Each row is one of 7 films with (001) faces, with its calculated work function, surface energy and mean nearest-neighbour distance. The method was PBE, and the program was the unnamed code.

```
crystal         crystal structure    film  work function (eV)  surface energy (J/m²)  mean nearest-neighbour distance (Å)
PtSi(001)                    Pnma   6.0 Å                 4.7                   1.40                                2.427
HfNi4As2(001)            P4_2/mnm   9.4 Å                 4.5                   1.52                                2.398
In2Ni3Bi2(001)               C2/m   5.2 Å                 4.1                   0.37                                2.638
Ti2N(001)                  rutile   6.1 Å                 3.2                   2.64                                1.981
SrAg2Hg(001)                 Cmcm  15.1 Å                 3.7                   0.62                                2.963
W(001)                        bcc   6.4 Å                 4.1                   3.95                                2.625
Al(001)                       fcc   6.1 Å                 4.3                   0.98                                2.857
```

Sort the rows by mean nearest-neighbour distance, and the surface energy mostly falls. Compare W(001) with HfNi4As2(001). The mean nearest-neighbour distance is 2.625 Å for W(001) and 2.398 Å for HfNi4As2(001). The surface energy is 3.95 J/m² and 1.52 J/m². So W(001) has the larger mean nearest-neighbour distance and yet the higher surface energy. At the top for surface energy stands W(001), with 3.95 J/m². At the bottom stands In2Ni3Bi2(001), with 0.37 J/m².